Table of surface energy, mean nearest-neighbour distance and work function for films with (100) faces

The surface energy, mean nearest-neighbour distance and work function shown here for 7 films with (100) faces come from PBEsol calculations run in GPAW 26.7.0.

```
crystal	crystal structure	film	surface energy (J/m²)	mean nearest-neighbour distance (Å)	work function (eV)
VZn2BAs4(100)	I-4	13.4 Å	0.966	2.21	4.67
RuAsP(100)	Pmn2_1	4.4 Å	1.801	2.31	4.63
Al3BiAs2(100)	I-4m2	6.2 Å	0.661	2.51	4.60
InCuAg2(100)	I-4m2	6.1 Å	1.078	2.76	4.30
NbWSi4(100)	C2/m	8.0 Å	2.332	2.55	4.29
Ti2SiGe(100)	Pmn2_1	9.2 Å	1.921	2.49	3.94
BaAl4(100)	I4/mmm	9.0 Å	0.902	2.84	3.53
```

There is a general tendency here: the mean nearest-neighbour distance is mostly smaller where the work function is larger. Compare InCuAg2(100) with Ti2SiGe(100). Although the work function of InCuAg2(100) is larger (4.30 eV against 3.94 eV), its mean nearest-neighbour distance is larger, at 2.76 Å against 2.49 Å.